Results for crystals of space group P-31m: transverse speed of sound, Poisson's ratio and shear modulus

Calculated with SevenNet-l3i5 in SevenNet, the transverse speed of sound, Poisson's ratio and shear modulus of 8 crystals of space group P-31m are collected in the table below.

| crystal | transverse speed of sound (km/s) | Poisson's ratio | shear modulus (GPa) |
|---|---|---|---|
| Ag2Au7 | 0.9 | 0.44 | 14.2 |
| Y6O | 1.3 | 0.40 | 7.8 |
| Zr10AlIn6Sn | 1.9 | 0.37 | 27.0 |
| Ag2Pd7 | 2.0 | 0.36 | 45.6 |
| SrBi2O6 | 2.2 | 0.30 | 31.0 |
| Zr10AlSi6Sn | 2.7 | 0.34 | 43.8 |
| SrSb2O6 | 2.9 | 0.29 | 44.4 |
| Sc6O | 3.5 | 0.36 | 41.5 |

Where the shear modulus is higher, the Poisson's ratio tends to be lower. Against the tendency, Ag2Pd7 has a higher shear modulus than SrBi2O6 (45.6 GPa against 31.0 GPa) and still a Poisson's ratio that is higher, 0.36 against 0.30.